For 6 crystals of three elements, the elastic constant C12, elastic constant C33, formation energy and elastic constant C13 were calculated with r2SCAN. The calculations were performed with the unnamed code, and the results are collected in the table.

| crystal | structure | C12 (GPa) | C33 (GPa) | formation energy (eV/atom) | C13 (GPa) |
|---|---|---|---|---|---|
| Rb3Cr2Cl9 | P6_3/mmc | 10.00 | 28 | −1.9028 | 5.76 |
| Mg3Te2Se | P3m1 | 29.98 | 70 | −1.1719 | 26.42 |
| Al3As2P | P3m1 | 49.46 | 162 | −0.6645 | 39.74 |
| AlCu5Au2 | I4/mmm | 60.24 | 185 | −0.1092 | 148.30 |
| WSiGe | P4/nmm | 115.77 | 461 | −0.0824 | 93.32 |
| Si7GeC8 | P3m1 | 107.74 | 561 | −0.2646 | 51.60 |

The highest formation energy in the table is found for WSiGe, at −0.0824 eV/atom, and the lowest for Rb3Cr2Cl9, at −1.9028 eV/atom. The formation energies and elastic constants C12 in the table are broadly correlated: crystals with a higher formation energy mostly show a higher elastic constant C12. Counter to this tendency, the elastic constant C12 of AlCu5Au2 (60.24 GPa) is lower than that of Si7GeC8 (107.74 GPa), even though the formation energy of AlCu5Au2 is higher (−0.1092 eV/atom vs −0.2646 eV/atom).